This step of the workflow collects the substitution energy, change in volume per atom, distance to the site's neighbours and maximum gap near the Fermi level of 21 nitrogen-doped crystals, each calculated with PBE using VASP 6.6.1.

```
crystal,crystal structure,defect,substitution energy (eV),change in volume (%),mean distance to neighbours (Å),max. gap near the Fermi level (eV)
AlGa3P4,Amm2,"N-doped, cell of 32 atoms",1.1,-3.25,2.077,0.9
Li5CuSO2,P4/mmm,"N-doped, cell of 36 atoms",4.7,-3.07,2.504,1.9
ZnS,wurtzite,"N-doped, cell of 36 atoms",3.2,-2.88,1.983,2.0
MgC2,I4/mmm,"N-doped, cell of 24 atoms",-0.9,-2.61,1.201,1.6
ZnCdSeS,P3m1,"N-doped, −1% biaxial strain in the (0001) plane, cell of 36 atoms",3.4,-1.29,2.135,1.0
HfSi4C5,I-4,"N-doped, cell of 40 atoms",-0.4,-0.54,1.947,1.7
SiC,P6_3mc,"N-doped, cell of 32 atoms",0.2,-0.51,1.930,1.7
Si5GeC6,P3m1,"N-doped, cell of 48 atoms",0.2,-0.23,1.975,1.3
YAuO2,P6_3/mmc,"N-doped, −1.5% biaxial strain in the (0001) plane, cell of 32 atoms",4.6,0.11,2.227,2.4
Y2O3,P-3m1,"N-doped, +1% biaxial strain in the (0001) plane, cell of 30 atoms",5.2,0.25,2.611,2.9
La2Hf2O7,Fd-3m,"N-doped, cell of 44 atoms",6.0,0.27,2.350,4.1
W3MoO12,Amm2,"N-doped, cell of 32 atoms",4.5,0.33,1.715,0.5
MgZn5O6,P3m1,"N-doped, cell of 48 atoms",5.6,0.41,2.014,0.7
Mg3ZnO4,P2_1/m,"N-doped, cell of 32 atoms",5.0,0.44,2.140,2.4
ScTa2AlO8,Imm2,"N-doped, cell of 36 atoms",5.2,0.53,2.062,2.0
TaNbO5,P2/m,"N-doped, cell of 28 atoms",4.6,0.57,1.943,0.9
Al2O3,R-3,"N-doped, cell of 40 atoms",5.5,0.65,1.986,3.9
ZrHfO4,P-4m2,"N-doped, cell of 24 atoms",5.5,0.73,2.090,2.9
MgO,R-3m,"N-doped, −2.4% biaxial strain in the (111) plane, cell of 32 atoms",6.1,0.77,2.117,4.0
ZrHf2TiO8,Pm,"N-doped, cell of 24 atoms",5.6,0.91,2.134,2.4
YScTa2O8,P2,"N-doped, cell of 24 atoms",5.3,1.05,1.977,2.7
```

The change in volume per atom mostly follows the substitution energy, so that a higher substitution energy tends to come with a larger change in volume per atom. One exception is N-doped Li5CuSO2 compared with N-doped Si5GeC6: its substitution energy is higher, 4.7 eV against 0.2 eV, but its change in volume per atom of -3.07 % is smaller than the -0.23 % of N-doped Si5GeC6. The 4 crystals that contain carbon have a mean substitution energy of -0.2 eV, against 4.8 eV for the rest.

Defect energies in this workflow are for neutral defects, where atoms are exchanged with the pure elements.